This table covers 11 films with (001) faces. For each of them it gives the electron affinity, ionisation energy and minimum direct gap. The values come from revPBE calculations run in GPAW. Before these calculations, all structures were relaxed with PBE.

| crystal | crystal structure | film | electron affinity (eV) | ionisation energy (eV) | minimum direct gap (eV) |
|---|---|---|---|---|---|
| CoSbS(001) | P2_13 | 11.7 Å | 4.21 | 4.402 | 0.23 |
| SnSe2(001) | Fd-3m | 11.1 Å | 5.26 | 5.576 | 0.32 |
| GeSnO4(001) | P2_1/c | 7.7 Å | 5.76 | 6.894 | 1.13 |
| SrPbS2(001) | – | 12 Å, Pb at the surface | 3.10 | 4.576 | 1.48 |
| SrMgS2(001) | – | 12 Å, Mg at the surface | 4.03 | 5.920 | 2.01 |
| HfTiO4(001) | P2/c | 7.7 Å | 3.72 | 5.923 | 2.20 |
| BaSrS2(001) | – | 12 Å, Ba at the surface | 1.38 | 3.667 | 2.29 |
| GeO2(001) | P4_12_12 | 5.5 Å | 5.37 | 7.745 | 2.38 |
| MgSiO3(001) | C2/c | 7.4 Å | 3.07 | 5.672 | 2.68 |
| SrS(001) | – | 12 Å, Sr at the surface | 1.77 | 4.459 | 2.69 |
| BaF2(001) | Pnma | 16.0 Å | 0.93 | 6.634 | 5.73 |

Where the electron affinity is larger, the minimum direct gap is mostly smaller. Compare GeO2(001) with SrPbS2(001). GeO2(001) has the larger electron affinity of the two, 5.37 eV against 3.10 eV. Its minimum direct gap is still larger, 2.38 eV against 1.48 eV. This pair is an exception.